## Calculated formation energy, density of states near the Fermi level and volume per atom for crystals of three elements

For 9 crystals of three elements, the formation energy, density of states near the Fermi level and volume per atom were calculated with vdW-DF-C09 using SIESTA 5.4.2, and the results are given below. Unlike the other columns, the mean atomic mass was obtained from the formula alone.

```
crystal,mean atomic mass (u),formation energy (eV/atom),DOS within 0.2 eV of the Fermi level (states/eV per atom),volume per atom (Å³)
SiPbAs2 (R3m),96.28,0.1397,0.152,28.94
LiMo3Te6 (P-3m1),106.04,-0.1325,0.578,23.63
Li2InAg (F-43m),59.14,-0.2715,0.318,17.23
ZrTiSi2 (Pmn2_1),48.82,-0.9087,0.293,16.10
CaRh2O6 (P-31m),37.99,-1.4381,0.868,12.24
NbMnO4 (I-4m2),35.31,-2.3586,0.212,11.92
Ni4Si3Ge (R3),48.96,-0.3738,0.353,11.75
TaWO4 (P-6m2),71.46,-2.3548,0.475,11.67
GaAgO2 (R-3m),52.40,-1.3162,0.126,11.33
```

At 28.94 Å³, SiPbAs2 showed the largest volume per atom of the table. GaAgO2 showed the smallest volume per atom, at 11.33 Å³. As a tendency, the formation energy was higher for crystals with a larger volume per atom. One exception was NbMnO4: its volume per atom was larger than that of GaAgO2 (11.92 Å³ against 11.33 Å³), yet its formation energy was lower (-2.3586 eV/atom against -1.3162 eV/atom). A similar volume per atom did not mean a similar formation energy: Ni4Si3Ge and TaWO4 had 11.75 Å³ and 11.67 Å³, yet -0.3738 eV/atom and -2.3548 eV/atom. Of the entries, 4 contain oxygen. Their mean volume per atom was 11.79 Å³, compared with 19.53 Å³ for the others.